None of the numbers below were measured. The work function and density of states near the Fermi level of these 10 films that contain hafnium were calculated with LDA in SIESTA. The atomic positions and cell shapes come from an earlier relaxation with PBE.

| crystal | crystal structure | film | work function (eV) | DOS within 0.2 eV of the Fermi level (states/eV per atom) |
|---|---|---|---|---|
| ZrHfC2(11-20) | R-3m | 8.3 Å | 3.6 | 0.42 |
| Hf3WO8(100) | Cmmm | 10.2 Å | 4.8 | 0.66 |
| HfTiSi4(010) | Amm2 | 7.2 Å | 4.5 | 0.70 |
| ZrHfN(100) | Pmn2_1 | 6.6 Å | 2.9 | 0.88 |
| HfWO4(100) | Pmn2_1 | 7.6 Å | 3.0 | 0.29 |
| ZrHf(11-20) | WC type | 16.1 Å | 2.8 | 0.95 |
| ZrHf3N4(11-20) | R-3m | 6.4 Å | 3.2 | 0.46 |
| ZrHfWN3(010) | Imm2 | 4.5 Å | 2.9 | 0.31 |
| Hf2TiCN2(010) | Imm2 | 4.5 Å | 2.7 | 0.40 |
| HfMoN2(11-20) | P-6m2 | 5.9 Å | 3.8 | 0.66 |

No crystal in the table exceeds the work function of Hf3WO8(100), at 4.8 eV, and none falls below that of Hf2TiCN2(010), at 2.7 eV. Knowing the density of states near the Fermi level of a crystal here tells you little about its work function. Among the 5 crystals that contain zirconium, the mean work function is 3.1 eV. The remaining crystals average 3.8 eV.